### Computed mean nearest-neighbour distance and minimum direct gap of crystals that contain hafnium

This table holds calculated values, not measured ones: the mean nearest-neighbour distance and minimum direct gap of 11 crystals that contain hafnium, obtained with PBEsol+U in SIESTA. Unlike the other columns, the mean atomic mass follows from the formula alone.

\begin{tabular}{lrrrr}
\hline
crystal & structure & mean nearest-neighbour distance (Å) & mean atomic mass (u) & minimum direct gap (eV) \\
\hline
HfTiPb2O6 & P4mm & 2.10 & 74 & 2.26 \\
HfTi2Pb3O9 & Cmmm & 2.12 & 69 & 2.44 \\
SrHfO3 & I4/mcm & 2.17 & 63 & 4.09 \\
Ba2HfTiO6 & Fm-3m & 2.18 & 60 & 2.66 \\
ZrHfO4 & I-4m2 & 2.06 & 56 & 4.16 \\
BaSrHfTiO6 & F-43m & 2.16 & 55 & 2.63 \\
Sr2HfTiO6 & I4/m & 2.11 & 50 & 3.05 \\
HfSiO4 & P2\_1/c & 1.83 & 45 & 3.02 \\
Zr2HfTiO8 & P-4m2 & 2.04 & 45 & 2.74 \\
Li2HfMoO6 & R-3 & 1.95 & 38 & 2.26 \\
HfSi3O8 & R3m & 1.65 & 33 & 4.87 \\
\hline
\end{tabular}

Of all the crystals here, Ba2HfTiO6 has the largest mean nearest-neighbour distance (2.18 Å), while HfSi3O8 has the smallest (1.65 Å). Crystals with a higher mean atomic mass mostly have a larger mean nearest-neighbour distance as well. Compare HfTiPb2O6 with Ba2HfTiO6. Although HfTiPb2O6 has the higher mean atomic mass, 74 u against 60 u, its mean nearest-neighbour distance of 2.10 Å is smaller than that of Ba2HfTiO6, 2.18 Å.